Mean nearest-neighbour distance and surface energy of films that contain indium

We tabulate the mean nearest-neighbour distance and surface energy for 16 films that contain indium. Every entry was calculated. The method is PET-OMat-S, and the program is UPET 0.3.1.

| crystal | crystal structure | film | mean nearest-neighbour distance (Å) | surface energy (J/m²) |
|---|---|---|---|---|
| AlIn(101) | P4/mmm | 12.9 Å | 2.9738 | 0.269 |
| AlInB2Sb4(010) | Cm | 4.0 Å | 2.3538 | 0.312 |
| Ga2In3(100) | I4/mmm | 6.9 Å | 2.9830 | 0.356 |
| Sc3GaIn2N6(010) | C2/m | 9.6 Å | 2.1245 | 1.726 |
| Al5InN6(010) | C2/m | 4.4 Å | 2.0233 | 3.300 |
| GaIn2AsN2(010) | Imm2 | 5.6 Å | 2.1622 | 0.874 |
| MgIn3(111) | Cu3Au type | 8.0 Å | 3.2514 | 0.337 |
| ThInNi(10-10) | P-62m | 12.5 Å | 2.7982 | 1.236 |
| GaInAsP(010) | Cm | 10.3 Å | 2.4515 | 0.536 |
| ScInN2(110) | P4/mmm | 4.6 Å | 2.2033 | 0.841 |
| YSc3In2N6(100) | C2/m | 9.8 Å | 2.1519 | 1.923 |
| GaIn4P5(100) | Imm2 | 8.2 Å | 2.4838 | 0.584 |
| Sc3InN4(010) | P2_1/m | 4.9 Å | 2.1090 | 2.414 |
| Y2Sc2InN5(100) | C2/m | 9.6 Å | 2.1719 | 2.421 |
| In2SeS(100) | Pmn2_1 | 6.1 Å | 2.5026 | 0.494 |
| AlInAsP(11-20) | P3m1 | 10.3 Å | 2.4523 | 0.448 |

The mean nearest-neighbour distance ranges from 2.0233 Å to 3.2514 Å. The low end is Al5InN6(010). The high end is MgIn3(111). Crystals with a larger mean nearest-neighbour distance mostly have a lower surface energy. This is a tendency, not a strict rule. An exception: ThInNi(10-10) has a mean nearest-neighbour distance of 2.7982 Å, above the 2.3538 Å of AlInB2Sb4(010). Its surface energy, 1.236 J/m², is higher than the 0.312 J/m² of AlInB2Sb4(010).